A comparison of lattice parameter a and formation energy among crystals of space group Cmm2 that contain sulfur

Using MACE-MPA-0+D3(BJ) calculations run in MACE, the lattice parameter a and formation energy were determined for 6 crystals of space group Cmm2 that contain sulfur. The results are shown below.

| crystal | a (Å) | formation energy (eV/atom) |
|---|---|---|
| MgCd3Se2S2 | 8.370 | -0.8070 |
| BeCd3Se2S2 | 7.997 | -0.6673 |
| ZnCd3Se2S2 | 8.247 | -0.6561 |
| NbCu3Se2S2 | 7.680 | -0.5199 |
| VCu3Se2S2 | 7.553 | -0.5076 |
| NbCu3Te2S2 | 7.927 | -0.3891 |

Sorting the crystals by formation energy reveals a general tendency for the lattice parameter a to be smaller where the formation energy is higher. The trend does not hold for every pair. For ZnCd3Se2S2 the formation energy is -0.6561 eV/atom, higher than the -0.6673 eV/atom of BeCd3Se2S2, but the lattice parameter a of ZnCd3Se2S2 is 8.247 Å, which is larger than the 7.997 Å found for BeCd3Se2S2. Averaged over the 3 crystals that contain cadmium, the lattice parameter a is 8.205 Å, compared with 7.720 Å for the others.